## Crystals that contain tantalum and their volume per atom and density

This section reports the volume per atom and density of 14 crystals that contain tantalum. The values were computed at the PET-OMat-S level using UPET 0.3.1. The column of mean atomic masses is derived from the formula, not from the calculations.

```
crystal      structure  volume per atom (Å³)  mean atomic mass (u)  density (g/cm³)
Ta2SiGe4Pb       P-42m                 26.75                 111.0              6.9
TiTa              P3m1                 18.04                 114.4             10.5
TaNb2W3           Amm2                 17.13                 153.0             14.8
Ta2ZnGe           Pmmm                 16.47                 125.0             12.6
TaV          CsCl type                 15.93                 115.9             12.1
Zr2TaCo3            Cm                 15.88                  90.0              9.4
Ti2TaAl12Mo     P4/mmm                 15.65                  43.5              4.6
TaSiGe            Fdd2                 15.60                  93.9             10.0
Ti3Ta2Cu5         P3m1                 15.08                  82.3              9.1
TaVO4           Cmc2_1                 12.51                  49.3              6.5
TaNi3           I4/mmm                 12.31                  89.3             12.0
Ta4Nb4PC7         Imm2                 12.30                  75.7             10.2
TaNb2C3          P-3m1                 11.37                  67.1              9.8
TaNb2C3           C2/m                 11.37                  67.1              9.8
```

- Zr2TaCo3 and Ti2TaAl12Mo have nearly the same volume per atom, at 15.88 Å³ and 15.65 Å³. Their mean atomic masses, however, differ clearly: 90.0 u and 43.5 u.
- Crystals with a larger volume per atom tend to have a higher mean atomic mass as well.
- The tendency does not hold for Ti2TaAl12Mo and TaNi3. Of the two, Ti2TaAl12Mo has the larger volume per atom, at 15.65 Å³ compared with 12.31 Å³. Its mean atomic mass, however, is lower: 43.5 u compared with 89.3 u.
- Ta2SiGe4Pb and Ta2ZnGe form a second exception. Ta2SiGe4Pb has the larger volume per atom of the two, at 26.75 Å³ against 16.47 Å³. Its mean atomic mass, however, is lower than that of Ta2ZnGe, at 111.0 u against 125.0 u.
- Among the 3 entries that contain germanium, the mean volume per atom is 19.61 Å³. Among the other entries, it is 14.32 Å³.